Maximum zone-centre phonon frequency without LO shift and mean nearest-neighbour distance in a set of crystals of two elements

Listed here are 20 crystals of two elements with their maximum zone-centre phonon frequency without LO shift and mean nearest-neighbour distance, calculated at the PET-OMAD-S level using UPET.

```
crystal	structure	max. phonon at Γ, no LO shift (cm⁻¹)	mean nearest-neighbour distance (Å)
BaHg3	Cu3Au type	91.5	3.464
LaIn	CsCl type	101.1	3.363
LaBe	CsCl type	292.4	3.059
ZrCd2	I4/mmm	165.2	3.012
InSe	rock salt	100.2	2.905
MgHf	Cmcm	309.0	2.893
IrPb	R-3m	154.7	2.812
InRh	CsCl type	176.2	2.761
TiCu	CsCl type	201.0	2.629
Al5Ru	Pmmm	427.5	2.599
Ge2Pb	P3m1	264.7	2.589
HfSi	Pnma	394.9	2.569
K2S3	Pnma	429.7	2.507
SiGe3	P-3m1	387.5	2.418
SiGe3	C2/m	446.5	2.391
Be2Si	antifluorite	462.8	2.279
In2O3	R-3c	584.4	2.133
TaC	P6_3mc	681.9	2.070
SiC	Amm2	848.2	1.784
B13C2	R-3m	1532.5	1.634
```

- Crystals with a higher maximum zone-centre phonon frequency without LO shift mostly have a smaller mean nearest-neighbour distance.
- LaBe does not fit this tendency: its maximum zone-centre phonon frequency without LO shift is higher than that of IrPb (292.4 cm⁻¹ against 154.7 cm⁻¹), yet its mean nearest-neighbour distance is larger (3.059 Å against 2.812 Å).
- The mean nearest-neighbour distance is largest for BaHg3 and smallest for B13C2, with values of 3.464 Å and 1.634 Å.